## Calculated values: Young's modulus and elastic constant C33 of crystals that contain bromine

This table gives calculated Young's modulus and elastic constant C33 for 9 crystals that contain bromine. The calculations used PBE and were run in VASP.

\begin{tabular}{lrr}
\hline
crystal & Young's modulus (GPa) & C33 (GPa) \\
\hline
NaCuBr2 (P4/mmm) & 33.0 & 50.7 \\
Cd3Br4F2 (I4/mmm) & 24.5 & 88.0 \\
Ag3Br2Cl (P-3m1) & 22.1 & 48.6 \\
Rb3BrCl2 (P-3m1) & 18.9 & 18.3 \\
Cs2Rb2BrCl3 (P4mm) & 17.9 & 34.2 \\
RbKBr2 (P4/mmm) & 17.2 & 36.3 \\
KTlBr2 (P-3m1) & 16.9 & 27.3 \\
KInBr2 (P-3m1) & 15.7 & 27.0 \\
CsKPtBr3Cl3 (R3m) & 12.1 & 18.1 \\
\hline
\end{tabular}

As a rule, though with some exceptions, the Young's modulus is higher for crystals whose elastic constant C33 is higher. Against this tendency, the Young's modulus of RbKBr2 is lower than that of Rb3BrCl2, 17.2 GPa as opposed to 18.9 GPa, even though RbKBr2 has the higher elastic constant C33 of the two (36.3 GPa as opposed to 18.3 GPa). Taken as a group, the 4 crystals that contain potassium average 15.5 GPa in Young's modulus. The others average 23.3 GPa.